This table covers 16 crystals that contain zirconium. It gives their band gaps, calculated with HSEsol. The program was VASP. A relaxation with r2SCAN+D3(BJ) preceded these calculations. Mean atomic mass comes from the chemical formula alone, not from the calculations.

```
crystal       structure  mean atomic mass (u)  band gap (eV)
ZrHfCl8              P2                  55.3            4.8
ZrCl4              P2/c                  46.6            4.8
ZrHf2TiBr4N4       Fmm2                  72.6            2.5
ZrHf2S6           P-31m                  71.2            1.7
Zr2HfS6           P-31m                  61.5            1.6
ZrS2          CdI2 type                  51.8            1.6
ZrSe2          P4_2/nmc                  83.1            1.1
ZrHfTi2S8          P2/m                  51.8            1.0
ZrSe2            P2_1/c                  83.1            0.9
ZrSe2         CdI2 type                  83.1            0.9
ZrHfSe3S           C2/m                  89.8            0.9
ZrSn3Se8          P-3m1                  89.9            0.7
ZrHf2TiSe6S2         Cm                  86.2            0.5
Zr2Sn2Se3S5          Pm                  68.1            0.4
ZrTiTe4            P2/m                 108.2            0.0
ZrTe2         CdI2 type                 115.5            0.0
```

One element moves down its group in the series ZrS2 1.6 eV, ZrSe2 (CdI2 type) 0.9 eV, ZrTe2 0.0 eV. The band gap decreases at every step. There is a negative tendency. Where the mean atomic mass is higher, the band gap is mostly smaller. An exception: ZrHf2TiBr4N4 has a higher mean atomic mass than ZrHfTi2S8 (72.6 u against 51.8 u). Its band gap is larger all the same (2.5 eV against 1.0 eV).